For this table we took 6 crystals of space group Fm-3m and ran PBEsol calculations in the unnamed plane-wave code to get their bulk modulus and band gap. The mean atomic mass in the table was not a calculated result. It followed directly from the formula.

```json
[
  {"crystal": "K3GaF6", "bulk modulus (GPa)": 41, "mean atomic mass (u)": 30.10, "band gap (eV)": 5.99},
  {"crystal": "AlN", "bulk modulus (GPa)": 263, "mean atomic mass (u)": 20.49, "band gap (eV)": 4.55},
  {"crystal": "K2PtBr6", "bulk modulus (GPa)": 15, "mean atomic mass (u)": 83.63, "band gap (eV)": 0.99},
  {"crystal": "Hf", "bulk modulus (GPa)": 108, "mean atomic mass (u)": 178.49, "band gap (eV)": 0.00},
  {"crystal": "Nd", "bulk modulus (GPa)": 20, "mean atomic mass (u)": 144.24, "band gap (eV)": 0.00},
  {"crystal": "InAs", "bulk modulus (GPa)": 71, "mean atomic mass (u)": 94.87, "band gap (eV)": 0.00}
]
```

For bulk modulus, the range ran from 15 GPa for K2PtBr6 up to 263 GPa for AlN. Here bulk modulus did not follow mean atomic mass in either direction in any clear way.